### Minimum direct gap and electron affinity of films that contain oxygen

We report the minimum direct gap and electron affinity of 11 films that contain oxygen. The values were obtained from LDA calculations in GPAW 26.7.0. The calculations used structures that had previously been relaxed with PBE.

| crystal | crystal structure | film | minimum direct gap (eV) | electron affinity (eV) |
|---|---|---|---|---|
| Bi2SeO2(101) | I4/mmm | 7.5 Å | 1.748 | 3.48 |
| HfO2(010) | Pca2_1 | 5.1 Å | 3.446 | 4.20 |
| MgGeO3(0001) | R-3 | 13.9 Å | 3.588 | 2.72 |
| GeO2(001) | Pa-3 | 7.1 Å | 1.343 | 6.79 |
| AlGaO3(10-11) | R-3 | 8.1 Å | 2.583 | 5.01 |
| ZrO2(100) | P4_2/mnm | 12.3 Å | 3.558 | 4.29 |
| Al2O3(0001) | R-3c | 8.7 Å | 4.719 | 2.15 |
| SiO2(001) | P4_32_12 | 7.1 Å | 3.474 | 4.91 |
| MgTi2O5(001) | Cmcm | 5.1 Å | 2.944 | 3.79 |
| SnSiO4(010) | Cmmm | 9.8 Å | 1.081 | 6.16 |
| HfGeO4(100) | I-4m2 | 7.7 Å | 2.814 | 4.52 |

Crystals with a larger minimum direct gap tend to have a smaller electron affinity. SiO2(001) and Bi2SeO2(101) run against this tendency. SiO2(001) has the larger minimum direct gap of the two (3.474 eV against 1.748 eV), yet its electron affinity is larger (4.91 eV against 3.48 eV). The largest electron affinity in the table belongs to GeO2(001), at 6.79 eV, and the smallest electron affinity to Al2O3(0001), at 2.15 eV.